### Calculated Young's modulus and density of crystals of space group Cm

The 7 crystals of space group Cm considered here were each calculated with PBEsol, using the unnamed code, and their Young's modulus and density are collected in the table.

| crystal | Young's modulus (GPa) | density (g/cm³) |
|---|---|---|
| B4AsP3 | 351.33 | 3.65 |
| CaMg2ZnCd2Se6 | 31.63 | 4.31 |
| Al2Ga2SbAs2P | 98.27 | 4.37 |
| Mg2ZnHgTe3S | 41.78 | 5.16 |
| AlIn2SbAs2 | 69.98 | 5.19 |
| Sc3AlInN5 | 334.84 | 5.28 |
| LuY3O6 | 132.09 | 6.83 |

The density ranges from 3.65 g/cm³ for B4AsP3 to 6.83 g/cm³ for LuY3O6. For the crystals listed, Young's modulus and density appear to be unrelated, at least in any clear way. Taking separately the 3 crystals that contain arsenic, one finds a mean density of 4.40 g/cm³ for them and of 5.39 g/cm³ for the rest.